# Calculated maximum atomic spin moment and gap between filled and empty levels of point defects in crystals that contain silicon

Here we compare 12 point defects in crystals that contain silicon by their maximum atomic spin moment and gap between filled and empty levels. The values are not measured but calculated, with PBEsol in GPAW 26.7.0. Before these calculations, the structures were relaxed with PBE.

| crystal | crystal structure | defect | max. spin moment of an atom (μB) | gap between filled and empty levels (eV) |
|---|---|---|---|---|
| SiO2 | P3_221 | Ag-doped, cell of 27 atoms | 0.115 | 0.000 |
| Si3Ge3N8 | Cc | Sb-doped, cell of 28 atoms | 0.181 | 0.000 |
| SiGe6 | C2/m | Ge vacancy (site 5 of 6), cell of 41 atoms | 0.008 | 0.000 |
| HfSiO4 | F-43m | B-doped, cell of 24 atoms | 0.123 | 0.000 |
| Si2PbN4 | I-42d | Al-doped, cell of 28 atoms | 0.030 | 0.000 |
| SiGe5N8 | I-4 | 20% Ga | 0.062 | 0.000 |
| Si3N4 | P31c | N vacancy (site 2 of 4), cell of 27 atoms | 0.108 | 0.000 |
| Si4Ge3Sn | Pm | Si interstitial, +0.75% biaxial strain in the (100) plane, cell of 33 atoms | 0.000 | 0.000 |
| Si3Ge2O10 | C2 | In-doped, cell of 30 atoms | 0.122 | 0.030 |
| Cs3La3Si2I4 | Cc | Hf-doped, cell of 24 atoms | 0.172 | 0.196 |
| Si2GeN4 | Cc | 6.25% C | 0.224 | 0.735 |
| SiGeO4 | C2 | N-doped, cell of 36 atoms | 0.320 | 0.968 |

Looking down the column for maximum atomic spin moment, we find the largest value for N-doped SiGeO4 (0.320 μB) and the smallest for the Si interstitial in Si4Ge3Sn (0.000 μB). By and large, gap between filled and empty levels and maximum atomic spin moment rise together in this table, with a larger gap between filled and empty levels usually meaning a larger maximum atomic spin moment. The tendency has exceptions. One is In-doped Si3Ge2O10, which has a larger gap between filled and empty levels than Sb-doped Si3Ge3N8 (0.030 eV against 0.000 eV) but a maximum atomic spin moment of 0.122 μB, smaller than the 0.181 μB of Sb-doped Si3Ge3N8.